The following table reports the density of states near the Fermi level and work function of 13 films with (11-20) faces. All values were computed at the r2SCAN level with VASP. These calculations were performed on structures relaxed earlier with PBEsol.

| crystal | crystal structure | film | DOS within 0.2 eV of the Fermi level (states/eV per atom) | work function (eV) |
|---|---|---|---|---|
| NaMoO2(11-20) | R-3m | 8.5 Å | 0.327 | 2.27 |
| La2Ni2I(11-20) | P-6m2 | 6.1 Å | 0.985 | 3.10 |
| TiNbAlC(11-20) | P-3m1 | 7.7 Å | 0.599 | 3.37 |
| TaNb3N4(11-20) | P-6m2 | 5.9 Å | 0.554 | 3.86 |
| Li5In4(11-20) | P-3m1 | 7.1 Å | 0.352 | 3.99 |
| Al5Ag2(11-20) | R-3m | 7.2 Å | 0.312 | 4.05 |
| LiSn2As2(11-20) | R-3m | 4.0 Å | 0.246 | 4.19 |
| AlCu(11-20) | – | 8 Å, Al at the surface | 0.345 | 4.20 |
| MoN(11-20) | WC type | 5.7 Å | 0.350 | 4.40 |
| AlNiCu2(11-20) | R-3m | 6.5 Å | 0.539 | 4.50 |
| Al2PN(11-20) | R-3m | 9.4 Å | 0.091 | 4.57 |
| Cr2SbTe(11-20) | P-6m2 | 4.0 Å | 0.357 | 4.66 |
| LaCuO3(11-20) | R-3c | 5.5 Å | 0.455 | 6.40 |

In the present data, the work function gives no reliable indication of the density of states near the Fermi level. For AlNiCu2(11-20) and Al2PN(11-20), the work function is almost equal (4.50 eV and 4.57 eV), but the density of states near the Fermi level is 0.539 states/eV per atom and 0.091 states/eV per atom, respectively. Among the crystals considered, La2Ni2I(11-20) has the highest density of states near the Fermi level (0.985 states/eV per atom) and Al2PN(11-20) the lowest (0.091 states/eV per atom).